# Computed maximum shift of a host atom, outward shift of the neighbours and defect formation energy, point defects in crystals that contain barium

This table collects maximum shift of a host atom, outward shift of the neighbours and defect formation energy for 9 point defects in crystals that contain barium, all obtained from SevenNet-l3i5 calculations in SevenNet 0.13.0.

| crystal | crystal structure | defect | max. shift of a host atom (Å) | mean outward shift of neighbours (Å) | defect formation energy (eV) |
|---|---|---|---|---|---|
| Ba2ZrHfO6 | P4/mmm | O vacancy (next to 2 Hf), cell of 29 atoms | 0.07 | 0.070 | 6.96 |
| BaSr7Ti8O24 | Pm-3m | Sr vacancy (site 3 of 3), cell of 39 atoms | 0.08 | 0.078 | 8.20 |
| Ba2HfTiO6 | Fm-3m | O vacancy, cell of 39 atoms | 0.11 | 0.087 | 5.64 |
| Ba2TiPbO6 | Fm-3m | Pb-on-Ba antisite, cell of 30 atoms | 0.16 | 0.001 | 4.17 |
| Ba3MgNb2O9 | P-3m1 | O vacancy (next to 1 Mg and 1 Nb), cell of 29 atoms | 0.19 | 0.170 | 5.26 |
| Ba2ScCuO4 | P4/mmm | Cu vacancy, cell of 31 atoms | 0.20 | 0.199 | 1.58 |
| RbKBa6 | P-6m2 | Ba vacancy (site 2 of 2), cell of 23 atoms | 0.20 | −0.003 | 0.08 |
| Ba2LaNbO6 | I4/m | O vacancy (6-fold site), cell of 39 atoms | 0.21 | 0.073 | 5.18 |
| Ba3Ti2TaO9 | P4/mmm | Ti vacancy, cell of 29 atoms | 0.22 | 0.169 | 8.58 |

The maximum shift of a host atom is largest for the Ti vacancy in Ba3Ti2TaO9, at 0.22 Å, and smallest for the O vacancy in Ba2ZrHfO6, at 0.07 Å. Sorting by defect formation energy gives no clear ordering of the maximum shift of a host atom.

Each defect is neutral, and its energy is taken with respect to the pure elements as the source or sink of atoms.